# Crystals that contain boron: c-axis product of resistivity and mean free path and Fermi velocity

We calculated the c-axis product of resistivity and mean free path and Fermi velocity of 11 crystals that contain boron with PBEsol, using GPAW, and collected the results in the table below.

| crystal | c-axis product of resistivity and mean free path (×10⁻¹⁶ Ω m²) | mean Fermi velocity (×10⁵ m/s) |
|---|---|---|
| V2B (CdI2 type) | 13.9 | 3.04 |
| NbVBC (R3m) | 10.6 | 3.68 |
| Ta2B (CdI2 type) | 11.8 | 4.02 |
| VB2 (P6/mmm) | 6.3 | 4.97 |
| TiVB2 (P4/mmm) | 8.4 | 5.81 |
| Hf2BC (R-3m) | 17.9 | 5.95 |
| ScB2 (P6/mmm) | 10.9 | 6.09 |
| HfTiB2 (P4/mmm) | 6.6 | 6.10 |
| MoB2 (P6/mmm) | 4.6 | 6.52 |
| ZrHfSiB (P4/mmm) | 11.7 | 6.71 |
| LuB2 (P6/mmm) | 11.5 | 6.92 |

In this table there is no clear relation between the c-axis product of resistivity and mean free path and the Fermi velocity. The highest Fermi velocity in the table belongs to LuB2 (6.92 ×10⁵ m/s), and the lowest to V2B (3.04 ×10⁵ m/s).